**Data for crystals that contain phosphorus: formation energy and Young's modulus**

The table lists the formation energy and Young's modulus of 10 crystals that contain phosphorus, calculated with PET-OMat-S in UPET.

| crystal | formation energy (eV/atom) | Young's modulus (GPa) |
|---|---|---|
| HfMnP (P4/nmm) | -1.0360 | 295.21 |
| Al3PN2 (I-4m2) | -0.9410 | 188.67 |
| TaNbAsP (Pmn2_1) | -0.7670 | 255.71 |
| ScTaSbP (P-6m2) | -0.7465 | 113.71 |
| Ta2VMoP4 (Pm) | -0.7336 | 240.30 |
| Mg4Cd2P2I5Cl (I4/mmm) | -0.6676 | 57.50 |
| Nb6P5C (P2/m) | -0.6050 | 180.47 |
| Ba6Na2PN (P-3m1) | -0.3578 | 8.73 |
| CdSnP2 (I-42d) | -0.1120 | 75.00 |
| Cu3BiP (Pmm2) | 0.1343 | 51.71 |

No crystal in the table exceeds HfMnP in Young's modulus (295.21 GPa), and none falls below Ba6Na2PN (8.73 GPa). Crystals with a higher formation energy tend to have a lower Young's modulus. The trend does not hold for TaNbAsP relative to Al3PN2: formation energy -0.7670 eV/atom against -0.9410 eV/atom, Young's modulus 255.71 GPa against 188.67 GPa. The crystal with the higher formation energy thus has the higher Young's modulus. Although ScTaSbP and Ta2VMoP4 nearly agree in formation energy, at -0.7465 eV/atom and -0.7336 eV/atom, their values of Young's modulus are distinct: 113.71 GPa and 240.30 GPa.

These results do not establish that every crystal listed can be made. Some of the crystals exist only on paper.